The change in volume per atom, distance to the site's neighbours and maximum gap near the Fermi level of 11 point defects in crystals that contain scandium were computed with Quantum ESPRESSO, using PBEsol, and are shown in the following table.

| crystal | crystal structure | defect | change in volume (%) | mean distance to neighbours (Å) | max. gap near the Fermi level (eV) |
|---|---|---|---|---|---|
| ScAlO3 | R32 | Pb-doped, cell of 40 atoms | 3.66 | 2.291 | 2.120 |
| ScAl3N4 | P3m1 | Cd-doped, cell of 32 atoms | 2.81 | 2.179 | 2.352 |
| Sc2Ti2O7 | C2/m | 16.7% Pb | 2.45 | 2.328 | 1.998 |
| Sc3PO7 | R3m | 7.14% F | 2.26 | 1.713 | 4.144 |
| Sc5Al2N7 | I-4m2 | 14.3% C | 2.18 | 2.109 | 0.327 |
| Sc2Al2InN5 | R-3m | 12.5% Zr | 0.45 | 2.211 | 1.241 |
| Sc3AlIn2N6 | Cm | 16.7% O | 0.25 | 2.307 | 1.249 |
| ScZnInO4 | R3m | 14.3% Li | -0.10 | 2.106 | 2.045 |
| YScAlN3 | P3m1 | Ge-doped, cell of 24 atoms | -0.15 | 2.130 | 0.219 |
| Sc3In2N5 | C2/m | Zn-doped, cell of 30 atoms | -1.23 | 2.291 | 1.206 |
| ScTlS2 | P6_3/mmc | N-doped, cell of 32 atoms | -2.21 | 2.064 | 0.826 |

No crystal in the table exceeds the maximum gap near the Fermi level of Sc3PO7 with 7.14% F, which is 4.144 eV, and none falls below that of Ge-doped YScAlN3, which is 0.219 eV. Crystals with a larger maximum gap near the Fermi level mostly have a larger change in volume per atom as well. One exception is ScZnInO4 with 14.3% Li. Its maximum gap near the Fermi level is larger than that of Sc5Al2N7 with 14.3% C (2.045 eV against 0.327 eV), and still its change in volume per atom, at -0.10 %, is smaller than that of Sc5Al2N7 with 14.3% C, at 2.18 %. The mean maximum gap near the Fermi level is 2.577 eV for the 4 crystals that contain oxygen and 1.060 eV for all others.